The table below lists the density, density of states near the Fermi level and volume per atom of 12 crystals of space group I-42m, all calculated with r2SCAN in the unnamed plane-wave code.

```
crystal     density (g/cm³)  DOS within 0.2 eV of the Fermi level (states/eV per atom)  volume per atom (Å³)
Ga2TlCuTe4            5.808                                                        0.5                32.798
CdAu2GeTe4            7.147                                                        0.1                31.638
Ga2InCuTe4            5.467                                                        0.5                31.446
Cu2HgPbTe4            6.965                                                        0.2                31.151
Cu3SbTe4              6.122                                                        0.3                27.898
AlCu2AgTe4            5.794                                                        0.6                27.669
AlNi2AgTe4            5.984                                                        0.7                26.456
ZnCu2PbSe4            6.210                                                        0.3                23.917
Au3PS4                7.399                                                        0.0                21.044
Cu2PS4                3.503                                                        0.9                19.390
SrLaZr2O6             6.005                                                        0.4                13.964
SrLaNb2O6             6.414                                                        0.4                13.159
```

No crystal here exceeds Au3PS4 in density, which reaches 7.399 g/cm³, and none falls below Cu2PS4, at 3.503 g/cm³. There is a general tendency in the table for a higher density to go along with a lower density of states near the Fermi level. The tendency does not hold everywhere. Compared with Ga2InCuTe4, AlNi2AgTe4 has a higher density (5.984 g/cm³ against 5.467 g/cm³) but a higher density of states near the Fermi level (0.7 states/eV per atom against 0.5 states/eV per atom).